Computed bulk modulus, longitudinal speed of sound and net spin moment per atom of crystals that contain vanadium

The bulk modulus, longitudinal speed of sound and net spin moment per atom in the following table were computed in the unnamed plane-wave code with r2SCAN, for 10 crystals that contain vanadium.

| crystal | bulk modulus (GPa) | longitudinal speed of sound (km/s) | net moment per atom (μB) |
|---|---|---|---|
| VO2 (fluorite) | 273.6 | 8.8 | 0.333 |
| VCrB4 (Pmma) | 258.6 | 10.4 | 0.366 |
| V2CrRh5 (Amm2) | 244.8 | 6.2 | 0.325 |
| VO2 (rutile) | 244.8 | 9.3 | 0.333 |
| Mg2VO3 (C2/m) | 174.8 | 8.9 | 0.000 |
| VRuGe2 (Heusler) | 173.5 | 4.7 | 0.681 |
| VAu3 (P4/mmm) | 144.0 | 3.5 | 0.000 |
| NbVO4 (Pmn2_1) | 98.2 | 6.0 | 0.333 |
| TiVO4 (Pmn2_1) | 79.7 | 5.9 | 0.167 |
| Ca3VSe4 (Pm-3m) | 56.2 | 5.1 | 0.000 |

As a rule, a higher longitudinal speed of sound goes with a higher bulk modulus in this table, with some exceptions. Compare VO2 (rutile) and VO2 (fluorite): the longitudinal speed of sound is higher for VO2 (rutile) (9.3 km/s, against 8.8 km/s), but the bulk modulus is lower (244.8 GPa, against 273.6 GPa).

Although VO2 (fluorite) and Mg2VO3 are close in longitudinal speed of sound (8.8 km/s against 8.9 km/s), their bulk moduli are well apart, at 273.6 GPa and 174.8 GPa. The lowest longitudinal speed of sound belongs to VAu3, at 3.5 km/s. The highest belongs to VCrB4, at 10.4 km/s.